# Volumes per atom of crystals of space group P3m1

The 11 crystals of space group P3m1 in the table come with their volumes per atom. These are MACE-MPA-0 results from MACE. The mean atomic mass follows directly from each formula.

```
crystal	mean atomic mass (u)	volume per atom (Å³)
AlGaIn2AsN3	55.41	16.1
Al3InN4	31.47	11.9
MgCd2SnO4	53.98	16.0
BaSrReSnO6	62.59	20.1
Nb3Al3C4	40.77	12.7
Mg3BiSb	80.73	28.0
Sc2AlGa3N6	34.18	10.1
TaNb3V2N6	53.80	10.3
GaInAs2	83.60	26.9
Zn7CdS8	51.66	21.0
Ga2In4Sb5N	101.79	30.7
```

Ga2In4Sb5N has the largest volume per atom here (30.7 Å³). Sc2AlGa3N6 has the smallest (10.1 Å³). A higher mean atomic mass mostly goes with a larger volume per atom here. AlGaIn2AsN3 breaks the pattern when set beside Zn7CdS8. Its mean atomic mass is higher (55.41 u against 51.66 u). Its volume per atom, however, is smaller (16.1 Å³ against 21.0 Å³). TaNb3V2N6 and Nb3Al3C4 are another exception. TaNb3V2N6 has the higher mean atomic mass, with 53.80 u against 40.77 u. Yet its volume per atom is smaller, with 10.3 Å³ against 12.7 Å³. The mean volume per atom is 12.7 Å³ for the 4 crystals that contain aluminium. It is 21.9 Å³ for all other entries.